Calculations with r2SCAN in the unnamed plane-wave code gave the volume per atom and effective hole mass of the 15 crystals that contain germanium shown below.

```
crystal              volume per atom (Å³)  hole mass (mₑ)
SiGe2SnO8 (Immm)                      9.6            1.37
ZrHfSiGeO8 (I-4)                     10.1            1.52
Hf2GeO6 (P-3m1)                      10.2            1.03
SiGeSn2O8 (C2/m)                     10.2            1.45
Al4Ga4Si3GeO20 (P1)                  11.3            2.55
Ge3Sn3N8 (R-3m)                      11.6            0.70
La3Ge2N3O4 (I-4m2)                   12.7            1.08
TiMnRhGe (F-43m)                     13.1            0.32
Ba2SiGeN4 (I-4)                      15.1            1.03
Si14Ge4SnC (P1)                      19.9            0.22
Si3Ge2 (R-3m)                        21.1            0.17
Zn2Ge2SbP3 (C2)                      21.8            0.18
SiGe11 (Cm)                          22.6            0.07
GeP2H5CI3 (Amm2)                     25.8            0.84
Si6GeSn5 (P31m)                      26.1            0.13
```

Crystals with a larger volume per atom tend to have a smaller effective hole mass. Al4Ga4Si3GeO20 and SiGe2SnO8 depart from this. Al4Ga4Si3GeO20 has the larger volume per atom (11.3 Å³ against 9.6 Å³), yet its effective hole mass is larger (2.55 mₑ against 1.37 mₑ).

Of all entries, Si6GeSn5 has the largest volume per atom, at 26.1 Å³. SiGe2SnO8 has the smallest, at 9.6 Å³. Dividing the table by whether the crystals contain oxygen gives 6 crystals with a mean volume per atom of 10.7 Å³ and a remainder with a mean of 19.7 Å³.